This section looks at 9 crystals that contain platinum. For each of them, the volume per atom, density and formation energy were calculated with PBEsol, using VASP.

| crystal | volume per atom (Å³) | density (g/cm³) | formation energy (eV/atom) |
|---|---|---|---|
| Ni2Pt3 (P-3m1) | 14.2 | 16.4 | 0.1773 |
| Co9Ni2Pt (P4/mmm) | 10.8 | 10.8 | -0.0039 |
| Mn3CoNi2Pt2 (C2/m) | 12.5 | 12.1 | -0.0673 |
| ZnNiAuPt (F-43m) | 13.8 | 15.5 | -0.1766 |
| PdPtSbAs (P3m1) | 18.9 | 10.9 | -0.3548 |
| PtSn3Se8 (R-3m) | 25.7 | 6.4 | -0.3662 |
| PdPtTe2Se2 (Pm) | 21.6 | 9.1 | -0.3799 |
| NbPtSi (half-Heusler) | 17.5 | 10.0 | -0.4246 |
| HfNiPt2Si4 (Pm) | 15.1 | 10.2 | -0.5768 |

Ni2Pt3 has the highest formation energy in the table (0.1773 eV/atom), while the lowest formation energy belongs to HfNiPt2Si4 (-0.5768 eV/atom). The formation energy and the density seem to follow each other: in most cases, a crystal with a higher formation energy also has a higher density. An exception is PtSn3Se8: its formation energy is higher than that of HfNiPt2Si4 (-0.3662 eV/atom against -0.5768 eV/atom), yet its density is lower (6.4 g/cm³ against 10.2 g/cm³). The mean formation energy is -0.1295 eV/atom for the 5 crystals that contain nickel and -0.3814 eV/atom for the others.

These results do not show whether each crystal can be produced in practice, and some of the structures exist only on paper.